Elastic constant C33, elastic constant C44 and Poisson's ratio across crystals of two elements

Below are 10 crystals of two elements. For each, elastic constant C33, elastic constant C44 and Poisson's ratio were computed with r2SCAN+D3(BJ) in GPAW 26.7.0.

```json
[
  {"crystal": "PCl3", "structure": "P6_3", "C33 (GPa)": 10.1, "C44 (GPa)": 6.3, "Poisson's ratio": 0.2924},
  {"crystal": "ZnCl2", "structure": "P4_2/nmc", "C33 (GPa)": 21.4, "C44 (GPa)": 11.3, "Poisson's ratio": 0.2818},
  {"crystal": "AuCl", "structure": "P4_2/ncm", "C33 (GPa)": 22.6, "C44 (GPa)": 8.1, "Poisson's ratio": 0.3642},
  {"crystal": "HfSe2", "structure": "CdI2 type", "C33 (GPa)": 36.8, "C44 (GPa)": 10.8, "Poisson's ratio": 0.2129},
  {"crystal": "TiTe2", "structure": "CdI2 type", "C33 (GPa)": 42.5, "C44 (GPa)": 18.4, "Poisson's ratio": 0.2226},
  {"crystal": "CdS", "structure": "wurtzite", "C33 (GPa)": 95.5, "C44 (GPa)": 14.2, "Poisson's ratio": 0.3813},
  {"crystal": "InP", "structure": "wurtzite", "C33 (GPa)": 140.7, "C44 (GPa)": 28.3, "Poisson's ratio": 0.2933},
  {"crystal": "AlP", "structure": "wurtzite", "C33 (GPa)": 189.2, "C44 (GPa)": 40.8, "Poisson's ratio": 0.2716},
  {"crystal": "GaP", "structure": "wurtzite", "C33 (GPa)": 204.2, "C44 (GPa)": 45.5, "Poisson's ratio": 0.2503},
  {"crystal": "BP", "structure": "wurtzite", "C33 (GPa)": 488.5, "C44 (GPa)": 145.5, "Poisson's ratio": 0.1194}
]
```

Crystals with a higher elastic constant C33 tend to have a higher elastic constant C44. AuCl breaks the tendency. With 22.6 GPa, its elastic constant C33 is higher than the 21.4 GPa of ZnCl2. Its elastic constant C44 of 8.1 GPa is lower than the 11.3 GPa of ZnCl2. No crystal in the table exceeds BP in elastic constant C33, at 488.5 GPa. None falls below PCl3, at 10.1 GPa. The mean elastic constant C33 is 206.5 GPa for the 5 crystals that contain phosphorus, and 43.8 GPa for the rest.